## Calculated change in volume per atom, gap between filled and empty levels and distance to the site's neighbours for point defects in crystals that contain vanadium

For 11 point defects in crystals that contain vanadium, change in volume per atom, gap between filled and empty levels and distance to the site's neighbours were calculated with r2SCAN in the unnamed plane-wave code. The table sums up what came out.

| crystal | crystal structure | defect | change in volume (%) | gap between filled and empty levels (eV) | mean distance to neighbours (Å) |
|---|---|---|---|---|---|
| LuVO4 | I4_1/a | Ge-doped, cell of 24 atoms | 0.009 | 0.000 | 1.7675 |
| V3Bi3N8 | Pm | Hf-doped, cell of 28 atoms | 0.733 | 0.000 | 2.0359 |
| MgVO2 | C2/m | Y-doped, cell of 32 atoms | 3.183 | 0.000 | 2.2595 |
| BiVO4 | I4_1/amd | 25% W | 3.042 | 0.000 | 1.7761 |
| Ta2VO6 | P4_2/mnm | F-doped, cell of 36 atoms | 0.427 | 0.280 | 2.1940 |
| LiVMnO4 | Cmcm | 4.17% N | -1.035 | 0.400 | 1.7851 |
| Ba3V2O8 | R-3m | 12.5% P | 15.465 | 0.433 | 2.2552 |
| Sr3V2O8 | R-3m | 8.33% In | -0.448 | 0.580 | 2.7365 |
| V2O5 | C2/c | 5% N | 0.901 | 0.832 | 1.8550 |
| ScVO4 | I4_1/amd | S-doped, cell of 36 atoms | 3.358 | 2.250 | 2.0442 |
| LaVO4 | I4_1/amd | Nb-doped, cell of 36 atoms | 1.488 | 3.561 | 1.8406 |

Of all the crystals listed, Ba3V2O8 with 12.5% P has the largest change in volume per atom (15.465 %) and LiVMnO4 with 4.17% N the smallest (-1.035 %). Knowing the change in volume per atom of a crystal here tells you little about its distance to the site's neighbours.